# Computed formation energy, band gap, density and volume per atom of crystals that contain chlorine

GPAW 26.7.0 was used to compute the formation energy, band gap, density and volume per atom of 13 crystals that contain chlorine with PBE. The table collects the results. With PBE, crystals usually end up slightly larger than in measurements. So the densities are slightly too low. Keep in mind that a calculated crystal is not always a real one. These results do not show whether each can be made, and some exist only on paper.

```
crystal,structure,formation energy (eV/atom),band gap (eV),density (g/cm³),volume per atom (Å³)
Rb2ClF,Pma2,-2.24,4.705,2.831,33.05
Cs2LiLaCl6,Fm-3m,-2.20,4.582,3.275,31.65
Ag3BrCl2,P-6m2,-0.40,0.711,5.629,23.32
BaCl2,Pnma,-2.60,5.120,3.787,30.44
K2SnPbCl6,P4/mmm,-1.43,1.333,2.872,35.66
LaCl3,Fm-3m,-2.09,2.408,4.487,22.69
CsSrICl2,P4mm,-2.17,4.415,3.185,43.63
Cs2Tl2Cl3F3,R3m,-1.81,2.232,4.789,29.05
NaCl,rock salt,-1.85,5.039,2.119,22.89
Cu2BiCl,R3m,-0.04,0.000,6.834,22.57
CsPbBrCl2,P4/mmm,-1.51,1.815,4.125,39.53
Tl2PdCl4,P4/mmm,-0.86,1.038,4.821,32.33
Cs2Li2BrCl3,P-4m2,-1.89,4.580,3.139,30.81
```

At the top for formation energy stands Cu2BiCl, with -0.04 eV/atom. At the bottom stands BaCl2, with -2.60 eV/atom. The formation energy and the band gap tend to move in opposite directions. Where the formation energy is higher, the band gap is usually smaller. The tendency does not hold for NaCl and CsSrICl2. With -1.85 eV/atom against -2.17 eV/atom, NaCl has the higher formation energy, but with 5.039 eV against 4.415 eV, its band gap is larger.